Calculated gap between filled and empty levels and maximum atomic spin moment of point defects in crystals that contain nitrogen

Calculations with optB88-vdW in VASP 6.6.1 were carried out for 9 point defects in crystals that contain nitrogen. The table gives the resulting gap between filled and empty levels and maximum atomic spin moment. The crystal structures used in these calculations had previously been relaxed with PBEsol.

```
crystal       crystal structure                                                            defect  gap between filled and empty levels (eV)  max. spin moment of an atom (μB)
CuBC4N4                   P-43m                                        Se-doped, cell of 40 atoms                                      0.23                             0.463
MgScGaSnN4                   Pm                                        Si-doped, cell of 32 atoms                                      0.44                             0.202
Mg4Si2GeSnN8                 P1                        Si vacancy (site 1 of 2), cell of 31 atoms                                      0.10                             0.495
ScAl2GaN4                    Pm  C-doped, +3% biaxial strain in the (010) plane, cell of 32 atoms                                      0.65                             0.318
Si2GeN4                      Pm                                         C-doped, cell of 28 atoms                                      0.38                             0.365
SiGe3Sn2N8                   Cm                        Sn vacancy (4-fold site), cell of 27 atoms                                      0.03                             0.574
Ge3N4                     I-43d                                         C-doped, cell of 28 atoms                                      0.80                             0.368
Sc2GaIn2N5                  R3m                                  N interstitial, cell of 31 atoms                                      0.00                             0.202
Si3Ge3N8                    P-6                        N vacancy (next to 3 Ge), cell of 27 atoms                                      0.00                             0.127
```

In this table, the gap between filled and empty levels shows no clear dependence on the maximum atomic spin moment.